**Table of bismuth-doped crystals that contain sulfur with their computed distance to the site's neighbours and change in volume per atom**

For 9 bismuth-doped crystals that contain sulfur we calculated the distance to the site's neighbours and change in volume per atom with PBEsol in the unnamed plane-wave code, and the table collects the results.

```
crystal     crystal structure                                                               defect  mean distance to neighbours (Å)  change in volume (%)
TiS2                 I4_1/amd                                           Bi-doped, cell of 24 atoms                           2.7022                 6.657
Zn3HgS4                 P-4m2  Bi-doped, +1.2% biaxial strain in the (001) plane, cell of 32 atoms                           2.6166                 2.578
BeS               zinc blende                                           Bi-doped, cell of 54 atoms                           2.3814                 2.142
CuAgHgSnS4                I-4                                           Bi-doped, cell of 32 atoms                           2.6348                 1.361
Se3S                   P3_121                                           Bi-doped, cell of 36 atoms                           2.7599                 1.150
Pb3SeS2                I4/mmm                                           Bi-doped, cell of 30 atoms                           3.0946                 1.086
Sn2PbSe2S                P3m1                                           Bi-doped, cell of 24 atoms                           2.9265                 0.606
Cd4Te3S                  Pmm2                                           Bi-doped, cell of 32 atoms                           2.8067                 0.297
Sn2SeS3                  R-3m                                           Bi-doped, cell of 24 atoms                           3.0906                 0.152
```

If you scan the distance to the site's neighbours column, the top value belongs to Bi-doped Pb3SeS2 with 3.0946 Å and the bottom value to Bi-doped BeS with 2.3814 Å. Roughly speaking, the crystals with the larger distance to the site's neighbours are the ones with the smaller change in volume per atom, though there are exceptions. Bi-doped TiS2 and Bi-doped BeS go against the trend. Bi-doped TiS2 has the larger distance to the site's neighbours of the two (2.7022 Å versus 2.3814 Å), but its change in volume per atom of 6.657 % is larger than the 2.142 % we get for Bi-doped BeS. The same thing happens with Bi-doped Pb3SeS2 and Bi-doped Cd4Te3S. Bi-doped Pb3SeS2 has a larger distance to the site's neighbours than Bi-doped Cd4Te3S (3.0946 Å versus 2.8067 Å), and still its change in volume per atom is larger, 1.086 % compared with 0.297 %. Group the crystals into those that contain selenium, 4 of them, and the others. The mean distance to the site's neighbours is 2.9679 Å for the first group and 2.6283 Å for the second.